# Gap between filled and empty levels and maximum atomic spin moment across point defects in crystals that contain selenium

The table we put together listed the gap between filled and empty levels and maximum atomic spin moment of 13 point defects in crystals that contain selenium, all calculated with HSE06@PBE in GPAW. We did not relax the structures in these runs. That had been done beforehand with PBE.

```
crystal     crystal structure                                      defect  gap between filled and empty levels (eV)  max. spin moment of an atom (μB)
ZnAl2Se4                  I-4                  Ge-doped, cell of 35 atoms                                      0.58                             0.120
Ba2As2Se5                P2_1  As vacancy (site 4 of 4), cell of 35 atoms                                      0.59                             0.134
MoSeS                       –                              12.5% P, sheet                                      0.36                             0.136
GeAsSe                      –  Ge-on-As antisite, sheet, cell of 24 atoms                                      0.96                             0.139
GaSe                        –                             5.56% As, sheet                                      0.55                             0.165
Zn2SeS                  P-4m2          Zn-on-S antisite, cell of 32 atoms                                      0.63                             0.234
BaLi4Se2I2             P4/mmm                  Bi-doped, cell of 36 atoms                                      1.10                             0.241
Na2ZnSe2                 Ibam                                     12.5% N                                      1.61                             0.262
Mg2Se3C2O3                 C2                   F-doped, cell of 30 atoms                                      1.96                             0.267
SnSe2                   I-42d                  As-doped, cell of 30 atoms                                      1.32                             0.290
W2MoSeS5                    –           Br-doped, sheet, cell of 27 atoms                                      0.65                             0.359
MgH2SeO5                 C2/c         Mg-on-Se antisite, cell of 36 atoms                                      2.98                             0.534
MoSe2                       –  Mo-on-Se antisite, sheet, cell of 36 atoms                                      1.30                             1.489
```

As a tendency rather than a strict rule, the crystals with the larger gaps between filled and empty levels also had the larger maximum atomic spin moments. Na2ZnSe2 with 12.5% N and Br-doped W2MoSeS5 were among the cases that broke the trend. With 1.61 eV, Na2ZnSe2 with 12.5% N had a gap between filled and empty levels that was larger than the 0.65 eV of Br-doped W2MoSeS5, and still its maximum atomic spin moment of 0.262 μB was smaller than the 0.359 μB of Br-doped W2MoSeS5. For As-doped SnSe2 and the Mo-on-Se antisite in MoSe2 the gap between filled and empty levels was practically the same (1.32 eV and 1.30 eV), while the maximum atomic spin moment was not, with 0.290 μB for As-doped SnSe2 and 1.489 μB for the Mo-on-Se antisite in MoSe2. When we split the table, the 3 crystals that contain molybdenum averaged a maximum atomic spin moment of 0.661 μB and the rest one of 0.239 μB.